Calculations with PBE+D3(BJ), carried out in VASP, provide the outward shift of the neighbours and maximum shift of a host atom of the 16 point defects in crystals that contain molybdenum listed in the table below.

```
crystal       crystal structure                                                                                defect  mean outward shift of neighbours (Å)  max. shift of a host atom (Å)
TaMoSe2S2                  P3m1  S vacancy (next to 3 Ta), −1.5% biaxial strain in the (0001) plane, cell of 23 atoms                                -0.080                          0.100
W3MoSe4S4                  Pmm2                                   Se vacancy (next to 1 Mo and 2 W), cell of 23 atoms                                -0.068                          0.087
W3MoSe5S3                  P3m1                                            Se vacancy (site 5 of 5), cell of 35 atoms                                -0.059                          0.068
Nb2Mo2Te3Se5                 Pm                                            Mo vacancy (site 1 of 2), cell of 23 atoms                                -0.038                          0.325
WMoS4                     P-3m1                                             S vacancy (site 3 of 4), cell of 47 atoms                                -0.030                          0.042
VMoSe2S2                   P3m1                                                          Mo vacancy, cell of 23 atoms                                -0.030                          0.099
WMo3Se2S6                    Cm                                             S vacancy (site 5 of 6), cell of 23 atoms                                -0.025                          0.051
VMoS4                     P-6m2                                            S vacancy (next to 3 Mo), cell of 23 atoms                                -0.021                          0.038
TaWMo2Se8                  Pmm2                                     Ta-on-Mo antisite (site 2 of 2), cell of 24 atoms                                 0.029                          0.032
Mo2SeS3                    P3m1                                      S-on-Mo antisite (next to 6 S), cell of 24 atoms                                 0.035                          0.136
TaWMo2S8                   Pmm2                                      S-on-Mo antisite (site 2 of 2), cell of 24 atoms                                 0.037                          0.056
Mo4Te2SeS5                 P3m1                                      Se-on-S antisite (site 5 of 5), cell of 36 atoms                                 0.040                          0.045
WMoTeSe3                   P3m1                                     Te-on-Se antisite (site 2 of 3), cell of 24 atoms                                 0.045                          0.046
VMoTe2S2                   P3m1                                                    Mo-on-V antisite, cell of 24 atoms                                 0.048                          0.048
ZrMoS4                    P-6m2                                            S vacancy (next to 3 Zr), cell of 23 atoms                                 0.160                          0.350
TiMoSe2S2                  P3m1                                            S vacancy (next to 3 Ti), cell of 23 atoms                                 0.245                          0.586
```

The maximum shift of a host atom ranges from 0.032 Å for the Ta-on-Mo antisite in TaWMo2Se8 to 0.586 Å for the S vacancy in TiMoSe2S2. For the crystals considered here, the outward shift of the neighbours and the maximum shift of a host atom vary largely independently of each other. Among the 7 crystals that contain tungsten, the maximum shift of a host atom averages 0.055 Å, whereas the remaining crystals average 0.192 Å.